Take 10 crystals that contain barium. Their minimum direct gaps were worked out with SCAN in VASP, and that is what the table shows. The starting point is a set of structures relaxed with PBEsol, a different method from the one behind these results. The mean atomic mass column is different from the others, since it comes straight from the formula rather than from any calculation.

```
crystal,minimum direct gap (eV),mean atomic mass (u)
Ba2ZrGeO6 (Fm-3m),4.51,53.5
BaGeCO (P3m1),1.34,59.5
Ba2LaTaO6 (Pmm2),3.73,69.1
BaCa2Sb2 (Cmc2_1),0.72,92.2
Ba2HfTiO6 (Fm-3m),2.82,59.7
BaZr2SnO6 (P4/mmm),3.27,53.4
BaMg2As2 (P-3m1),2.11,67.2
Ba2HfTiO6 (Pmm2),3.11,59.7
BaSrTi2O6 (P4mm),2.65,41.7
BaFe2SnO6 (R3),1.40,46.4
```

Of all the crystals here, the minimum direct gap is largest for Ba2ZrGeO6 (4.51 eV) and smallest for BaCa2Sb2 (0.72 eV). Sorting by mean atomic mass leaves the minimum direct gaps scattered, so for this set there is no clear link between them.